Below you will find 10 crystals that contain antimony. Their densities of states near the Fermi level were calculated with LDA, and FLEUR MaX-R8.1 was the program used. Before these calculations, the crystal structures had been relaxed with r2SCAN. The column with the mean atomic mass is worked out from the formula and is not an output of the calculations.

```
crystal      structure  mean atomic mass (u)  DOS within 0.2 eV of the Fermi level (states/eV per atom)
NaZnSb          P4/nmm                  70.0                                                      0.133
AuPd2SnSb         P3m1                 130.1                                                      0.412
CaZn2Sb2         P-3m1                  82.9                                                      0.046
AlIn2Sb3         P-3m1                 103.7                                                      0.604
GeSb2Te2Se2       R-3m                 104.2                                                      0.457
Al2SbAs         P4/mmm                  62.7                                                      0.527
GaInSbP           P3m1                  84.3                                                      0.174
ZrRuSb            P31m                 104.7                                                      0.496
V3Sb2             R-3m                  79.3                                                      0.899
AuSb4           I4_1/a                 136.8                                                      0.544
```

A first guess might be that density of states near the Fermi level and mean atomic mass go together, but in this table they show no clear relation. A quick scan shows that the density of states near the Fermi level ranges from 0.046 states/eV per atom for CaZn2Sb2 up to 0.899 states/eV per atom for V3Sb2.

Remember that some of these crystals exist only on paper, and calculations of this kind do not show whether all of them can be made.